Below are defect formation energy, outward shift of the neighbours and maximum shift of a host atom for 12 magnesium vacancies. All numbers come from our own PBEsol calculations in the unnamed code.

```
crystal    crystal structure                                                                                defect  defect formation energy (eV)  mean outward shift of neighbours (Å)  max. shift of a host atom (Å)
Mg2BiO4               spinel                                                          Mg vacancy, cell of 27 atoms                           6.9                                  0.21                           0.32
MgZnO2                  C2/m                                                          Mg vacancy, cell of 47 atoms                           7.2                                  0.15                           0.19
Mg3Zn2O5                R-3m                                            Mg vacancy (site 1 of 2), cell of 39 atoms                           7.6                                  0.13                           0.17
RbMgF3      cubic perovskite                                                          Mg vacancy, cell of 39 atoms                          12.6                                  0.13                           0.13
Mg2HfGeO6                 R3                                            Mg vacancy (site 2 of 2), cell of 39 atoms                           8.9                                  0.11                           0.27
NaMgAs                P4/nmm                                                          Mg vacancy, cell of 47 atoms                           3.1                                  0.10                           0.22
Mg3BN3                P4/mmm                                            Mg vacancy (4-fold site), cell of 55 atoms                           4.6                                  0.09                           0.13
MgZnSe2                 R-3m                                                          Mg vacancy, cell of 27 atoms                           3.5                                  0.08                           0.10
Mg2Pd3O8              P6_3mc                                            Mg vacancy (6-fold site), cell of 25 atoms                           7.4                                  0.06                           1.17
LaMg7                 P4/mmm     Mg vacancy (site 2 of 4), +2% biaxial strain in the (001) plane, cell of 63 atoms                           1.8                                  0.00                           0.04
Mg3Sb2                 P-3m1  Mg vacancy (7-fold site), −1.5% biaxial strain in the (0001) plane, cell of 44 atoms                           1.6                                 -0.15                           0.34
YMgAg                  P-62m                                            Mg vacancy (9-fold site), cell of 26 atoms                           0.7                                 -0.25                           0.79
```

The Mg vacancy in Mg2BiO4 has the largest outward shift of the neighbours in the table, at 0.21 Å, and the Mg vacancy in YMgAg the smallest, at -0.25 Å. The outward shift of the neighbours and the defect formation energy tend to rise together here: a larger outward shift of the neighbours usually comes with a higher defect formation energy. Compare the Mg vacancy in Mg2BiO4 with the Mg vacancy in Mg2HfGeO6: the outward shift of the neighbours of the Mg vacancy in Mg2BiO4 is larger (0.21 Å against 0.11 Å), and still its defect formation energy is lower, at 6.9 eV against 8.9 eV. One more counterexample comes from the Mg vacancy in NaMgAs and the Mg vacancy in Mg2Pd3O8. For outward shift of the neighbours, we get 0.10 Å for the Mg vacancy in NaMgAs and 0.06 Å for the Mg vacancy in Mg2Pd3O8. For defect formation energy, we get 3.1 eV for the Mg vacancy in NaMgAs and 7.4 eV for the Mg vacancy in Mg2Pd3O8. So the Mg vacancy in NaMgAs has the larger outward shift of the neighbours but the lower defect formation energy. Averaged over the 5 crystals that contain oxygen, the outward shift of the neighbours is 0.13 Å, against 0.00 Å for the rest. The defects are neutral, and their energies refer to atoms exchanged with the pure elements.